This page collects 16 crystals of space group P4/mmm together with their densities, which we calculated with PBE using SIESTA. The mean atomic mass is not a result of the calculations but follows directly from the chemical formula.

```
crystal     density (g/cm³)  mean atomic mass (u)
SrCaW2S6               5.31                 68.77
ZnPt                  14.82                130.23
Ba2ZrTiO6              5.98                 50.97
YAlF6                  2.87                 28.73
NbRu                  10.03                 96.99
CoMoSi2                6.98                 52.76
PdRh                  11.89                104.66
NaLiSc2Se4             4.27                 54.47
CsLiTa2O6              7.49                 59.77
Sr3HfMn2O9             6.16                 46.35
TaAl                  10.26                103.97
Al2Rh                  5.04                 52.29
Sr2HfPbO6              7.24                 65.69
YCd4AsO4               6.40                 67.75
LiBiS2                 5.23                 70.01
CsZr2InO6              5.97                 52.62
```

Of all the crystals in the table, ZnPt has the highest density at 14.82 g/cm³, while YAlF6 has the lowest at 2.87 g/cm³. Crystals with a higher mean atomic mass mostly have a higher density as well, although the trend is not strict. The tendency does not hold for LiBiS2 and CoMoSi2. Although the mean atomic mass of LiBiS2 is higher (70.01 u against 52.76 u), its density is lower than that of CoMoSi2 (5.23 g/cm³ against 6.98 g/cm³). LiBiS2 ends up less dense than CoMoSi2 even though its atoms are heavier. The explanation lies in the volume per atom, 22.237 Å³ for LiBiS2 against 12.560 Å³ for CoMoSi2, because density is the mean atomic mass divided by that volume.